Calculations with CP2K 2026.2 at the PBEsol level yielded the density and volume per atom reported below for 18 crystals of three elements.

| crystal | density (g/cm³) | volume per atom (Å³) |
|---|---|---|
| NiCu3Pt2 (Cm) | 14.03 | 12.61 |
| HfSn3O8 (Cmmm) | 7.25 | 12.65 |
| CoNi2Si6 (Immm) | 4.97 | 12.81 |
| HfSnO4 (I4_1/amd) | 7.73 | 12.94 |
| Co2AgPd (P-6m2) | 10.32 | 13.35 |
| CdSnO3 (R-3) | 6.94 | 13.36 |
| AgSbO3 (Fd-3m) | 6.45 | 14.29 |
| Al3NiPt (P3m1) | 7.47 | 14.89 |
| La5ScO9 (R3) | 6.18 | 15.83 |
| Pd3PtSi8 (Pm-3m) | 6.37 | 16.05 |
| NaLaO2 (R-3m) | 4.98 | 16.16 |
| RbIO3 (R3m) | 4.78 | 18.08 |
| LiAgSn2 (P-3m1) | 6.41 | 22.80 |
| MnInCl3 (R3m) | 3.77 | 24.31 |
| Si5GeSn2 (P3m1) | 3.84 | 24.33 |
| CdHgS2 (R3m) | 6.12 | 25.60 |
| MoSnSe4 (Imma) | 5.71 | 25.73 |
| SiGeSn2 (Pmm2) | 4.88 | 28.75 |

The largest volume per atom in the table is found for SiGeSn2, at 28.75 Å³, and the smallest for NiCu3Pt2, at 12.61 Å³. The volume per atom tends to decrease as the density increases, so that crystals whose density is higher mostly show a smaller volume per atom.

Not all pairs follow the trend. For LiAgSn2, the density is higher than for CoNi2Si6 (6.41 g/cm³ against 4.97 g/cm³), while the volume per atom of LiAgSn2 (22.80 Å³) is larger than that of CoNi2Si6 (12.81 Å³). That LiAgSn2 is denser than CoNi2Si6 even though its atoms occupy more room is explained by the mean atomic mass, which is 88 u for LiAgSn2 against 38 u for CoNi2Si6. A similar density, 6.45 g/cm³ for AgSbO3 and 6.41 g/cm³ for LiAgSn2, does not imply a similar volume per atom: the values are 14.29 Å³ and 22.80 Å³.